A table of net spin moments per atom for crystals of two elements

In this example, VASP 6.6.1 and r2SCAN were used to calculate the net spin moments per atom for 10 crystals of two elements, and the results are collected in the table below. For the geometry, the structures were taken as relaxed earlier with PBE. Keep in mind that the mean atomic mass needs no calculation of this kind, since the formula already fixes it.

```
crystal,structure,net moment per atom (μB),mean atomic mass (u)
CrSb2,Pnn2,0.000,98.51
MnAu,CsCl type,0.000,125.95
TbTe,rock salt,0.000,143.26
TmCd,CsCl type,0.774,140.67
CoF3,ReO3 type,1.000,28.98
CrSb,P6_3/mmc,1.554,86.88
Fe3Pt2,I4/mmm,1.907,111.54
FeCo3,C2/m,2.033,58.16
Mn2Ni,I4/mmm,2.107,56.19
FeCo,CsCl type,2.415,57.39
```

If we average separately, the 3 crystals that contain iron reach a mean net spin moment per atom of 2.118 μB, and the rest reach 0.776 μB. As a general pattern, the net spin moment per atom tends to be smaller where the mean atomic mass is higher. Some crystals may not follow it. Looking closely, FeCo3 and CoF3 do not fit the pattern. The mean atomic mass is 58.16 u for FeCo3 and 28.98 u for CoF3, while the net spin moment per atom is 2.033 μB for FeCo3 and 1.000 μB for CoF3, so the net spin moment per atom of FeCo3 is larger. Another counterexample comes from TmCd and CrSb2. If you look at the mean atomic mass, TmCd has the higher value (140.67 u against 98.51 u). Now look at the net spin moment per atom. Here TmCd has 0.774 μB and CrSb2 has 0.000 μB, so the net spin moment per atom of TmCd is larger than that of CrSb2.